We compute the Young's modulus, density and elastic constant C13 of 8 crystals that contain copper with PBE, using the unnamed code, and collect the results in the table.

| crystal | Young's modulus (GPa) | density (g/cm³) | C13 (GPa) |
|---|---|---|---|
| LaTi2CuO6 (P4/mmm) | 173.37 | 5.548 | 134.6 |
| ZnCuO2 (P3m1) | 88.39 | 5.571 | 93.1 |
| Al3CuPt (P3m1) | 176.29 | 7.143 | 63.3 |
| Lu2Ga8Cu (P4/mmm) | 87.30 | 8.020 | 49.5 |
| InCuSe2 (P6_3/mmc) | 28.07 | 5.062 | 35.5 |
| AlCuSiSe4 (I-4) | 65.32 | 4.425 | 30.1 |
| NaSc2CuTe4 (P4/mmm) | 66.00 | 5.513 | 28.8 |
| LiCuCl2 (P3m1) | 27.20 | 2.875 | 22.9 |

A higher Young's modulus tends to go with a higher density in this set. LaTi2CuO6 and Lu2Ga8Cu run against this tendency: LaTi2CuO6 has the higher Young's modulus of the two (173.37 GPa against 87.30 GPa), yet its density, 5.548 g/cm³, is lower than that of Lu2Ga8Cu, 8.020 g/cm³.

Volumes from PBE tend to come out slightly larger than measured ones, which makes the densities slightly too low. Some of these crystals exist only on paper, and calculations like these do not reveal whether every one of them can be made.